Below are the distance to the site's neighbours and change in volume per atom for 11 cobalt-doped crystals, calculated with PBEsol as implemented in GPAW.

```
crystal    crystal structure                      defect  mean distance to neighbours (Å)  change in volume (%)
SiGe                    C2/m  Co-doped, cell of 32 atoms                            2.214                -1.385
Si                  P6_3/mmc  Co-doped, cell of 36 atoms                            2.216                -1.168
Li6MgCl8               Fm-3m  Co-doped, cell of 30 atoms                            2.478                -1.261
YPtBi           half-Heusler  Co-doped, cell of 24 atoms                            2.789                -1.328
Y2NiPdBi2                R3m  Co-doped, cell of 24 atoms                            2.767                -0.061
Si7Ge                  P-4m2  Co-doped, cell of 32 atoms                            2.210                -1.331
Ga5Pd                 I4/mcm  Co-doped, cell of 24 atoms                            2.546                -2.230
NaF                rock salt  Co-doped, cell of 32 atoms                            2.253                -1.098
Ge                  P6_3/mmc  Co-doped, cell of 48 atoms                            2.253                -1.442
LiGa2Pd              Heusler  Co-doped, cell of 32 atoms                            2.520                -1.606
NaCuSe                P4/nmm  Co-doped, cell of 24 atoms                            2.471                -0.185
```

Co-doped Y2NiPdBi2 has the largest change in volume per atom in the table at -0.061 %, while Co-doped Ga5Pd has the smallest at -2.230 %. There is no obvious connection between the distance to the site's neighbours and the change in volume per atom across these crystals. For Co-doped Li6MgCl8 and Co-doped NaCuSe the distance to the site's neighbours is practically the same (2.478 Å and 2.471 Å), whereas the change in volume per atom comes out at -1.261 % and -0.185 % respectively.